Calculated work function and density of states near the Fermi level of films that contain silicon

For 11 films that contain silicon, the work function and density of states near the Fermi level were computed with r2SCAN in GPAW, and the results appear in the table.

```
crystal          crystal structure    film  work function (eV)  DOS within 0.2 eV of the Fermi level (states/eV per atom)
RuMoSi(110)           half-Heusler   8.1 Å                4.37                                                      0.625
Cd3Os4Si3(100)                C2/m  14.0 Å                3.83                                                      0.673
HfCoNiSi2(100)              P4/nmm   7.4 Å                4.64                                                      0.692
Ni2SiGe(001)                P2_1/m   5.7 Å                4.46                                                      0.518
TiNiSi4(101)                P4/mmm   6.3 Å                4.99                                                      0.342
NiSi2P3(100)                  Imm2   5.2 Å                5.19                                                      0.358
TiTaSi2Ge2(110)               F222   6.3 Å                4.73                                                      0.471
Hf2SiC(100)                   Imm2   7.7 Å                3.81                                                      0.698
TiSiGe(010)                   Fdd2   8.6 Å                3.71                                                      0.675
Ti2MoSi6(001)                 C222  12.9 Å                3.67                                                      0.578
VWSi4(010)                    Cmmm  11.7 Å                4.42                                                      0.536
```

The highest density of states near the Fermi level belonged to Hf2SiC(100) (0.698 states/eV per atom), the lowest to TiNiSi4(101) (0.342 states/eV per atom). Broadly, the crystals with the higher densities of states near the Fermi level were those with the smaller work functions. The tendency did not hold for HfCoNiSi2(100) and Ti2MoSi6(001). Although HfCoNiSi2(100) had the higher density of states near the Fermi level, 0.692 states/eV per atom against 0.578 states/eV per atom, its work function was larger (4.64 eV against 3.67 eV).